## Results: band gaps for crystals that contain cadmium

I ran RPBE calculations in GPAW 26.7.0 for 7 crystals that contain cadmium and collected their band gaps in the table below. I did not relax the structures with the method used for these numbers. They were relaxed with PBEsol first. Unlike the other columns, the mean atomic mass follows directly from the formula.

| crystal | structure | band gap (eV) | mean atomic mass (u) |
|---|---|---|---|
| MgCdSe2 | I-42d | 1.80 | 74 |
| MgCdTe2 | I-42d | 1.78 | 98 |
| MgCdTeSe | I2_12_12_1 | 1.51 | 86 |
| ZnCd3Se4 | Cm | 0.88 | 90 |
| CdSe | wurtzite | 0.82 | 96 |
| ZnCd2Pt | P4/mmm | 0.00 | 121 |
| CdSnSb2 | R3m | 0.00 | 119 |

Sorting by band gap roughly reverses the order by mean atomic mass, since larger band gaps tend to come with lower mean atomic masses. MgCdTe2 and ZnCd3Se4 go against this. MgCdTe2 has the larger band gap of the two, 1.78 eV compared with 0.88 eV, but its mean atomic mass, 98 u, is higher than the 90 u of ZnCd3Se4. Taking only the 3 crystals that contain magnesium, I get a mean band gap of 1.70 eV, against 0.42 eV for all other entries.